Below are change in volume per atom, distance to the site's neighbours and density of states near the Fermi level of 11 point defects in crystals that contain tellurium, calculated with r2SCAN using VASP.

| crystal | crystal structure | defect | change in volume (%) | mean distance to neighbours (Å) | DOS within 0.4 eV of the Fermi level (states/eV per atom) |
|---|---|---|---|---|---|
| GaIn2Te3 | P-3m1 | S-doped, cell of 24 atoms | -2.397 | 2.96 | 0.4 |
| ReMoTe2S2 | Imm2 | 25% As | -1.954 | 2.65 | 0.3 |
| RhTe2 | Pa-3 | As-doped, cell of 24 atoms | -1.575 | 2.62 | 0.6 |
| SnSb2Te2Se2 | R-3m | Ge-doped, cell of 28 atoms | -1.060 | 2.86 | 0.4 |
| PtBiTe | P2_13 | Cl-doped, cell of 24 atoms | -0.126 | 2.86 | 0.4 |
| PtTe2 | CdI2 type | Cl-doped, cell of 27 atoms | 0.437 | 2.78 | 0.4 |
| FeTe2 | Pnnm | 25% Co | 0.772 | 2.58 | 0.5 |
| AgSbTe2 | R-3m | Mg-doped, cell of 28 atoms | 0.840 | 2.97 | 0.2 |
| Ti3Te2Se2 | Pm | 25% Br | 0.874 | 2.73 | 0.7 |
| Cu3PTe4 | I-42m | Hg-doped, cell of 32 atoms | 2.704 | 2.83 | 0.3 |
| PdTe | NiAs type | 6.25% Bi | 3.623 | 3.05 | 0.5 |

At the top of the range in change in volume per atom stands PdTe with 6.25% Bi with 3.623 %. At the bottom stands S-doped GaIn2Te3 with -2.397 %. No clear trend links change in volume per atom to distance to the site's neighbours in this set.